**Films that contain cadmium: band gap and ionisation energy**

For 7 films that contain cadmium, the table gives the band gap and ionisation energy as obtained from AM05 calculations carried out with SIESTA 5.4.2. The crystal structures used here had been relaxed beforehand with PBE.

| crystal | crystal structure | film | band gap (eV) | ionisation energy (eV) |
|---|---|---|---|---|
| CdHg4Se5(100) | I-4m2 | 6.6 Å | 1.0 | 5.4 |
| CdTe(10-10) | wurtzite | 8.1 Å | 1.5 | 5.4 |
| ZnCd2Te3(11-20) | P3m1 | 9.1 Å | 1.6 | 5.3 |
| MgCdSe2(11-20) | P3m1 | 6.5 Å | 2.4 | 6.0 |
| Mg4CdSe5(11-20) | R3m | 6.4 Å | 2.4 | 5.7 |
| Cd4SeS3(11-20) | P3m1 | 4.2 Å | 2.6 | 6.1 |
| CdZnS2(11-20) | P3m1 | 4.0 Å | 3.0 | 6.3 |

The ionisation energy ranges from 5.3 eV for ZnCd2Te3(11-20) to 6.3 eV for CdZnS2(11-20). On the whole, the ionisation energy is higher where the band gap is larger. ZnCd2Te3(11-20) and CdHg4Se5(100) go against this trend. ZnCd2Te3(11-20) has the larger band gap of the two (1.6 eV against 1.0 eV), yet its ionisation energy, 5.3 eV, is lower than that of CdHg4Se5(100), 5.4 eV.